**Calculated mean nearest-neighbour distance, elastic constant C11 and density for crystals that contain tellurium**

This entry lists 7 crystals that contain tellurium together with their mean nearest-neighbour distance, elastic constant C11 and density, which I obtained from PBE+D4 calculations in CP2K 2026.2. The mean atomic mass is not a result of the calculations. It follows directly from the formula.

```
crystal,structure,mean nearest-neighbour distance (Å),C11 (GPa),density (g/cm³),mean atomic mass (u)
K3SbTe4,I-43m,3.043,26.4,4.151,93.68
CdTe,zinc blende,2.837,49.3,5.670,120.00
Li2Te,antifluorite,2.783,49.3,3.538,47.16
In4TeSe2S,P3m1,2.687,61.6,5.335,97.11
Cu2Te,antifluorite,2.649,75.9,7.387,84.90
Ga2TeSe,P-6m2,2.512,80.1,5.268,86.50
Al4TeSe2S,P3m1,2.474,93.4,3.522,53.19
```

I see the elastic constant C11 and the mean nearest-neighbour distance moving in opposite directions in most cases: a crystal with a higher elastic constant C11 usually has a smaller mean nearest-neighbour distance. The 3 crystals that contain selenium have a mean elastic constant C11 of 78.4 GPa, the others one of 50.2 GPa.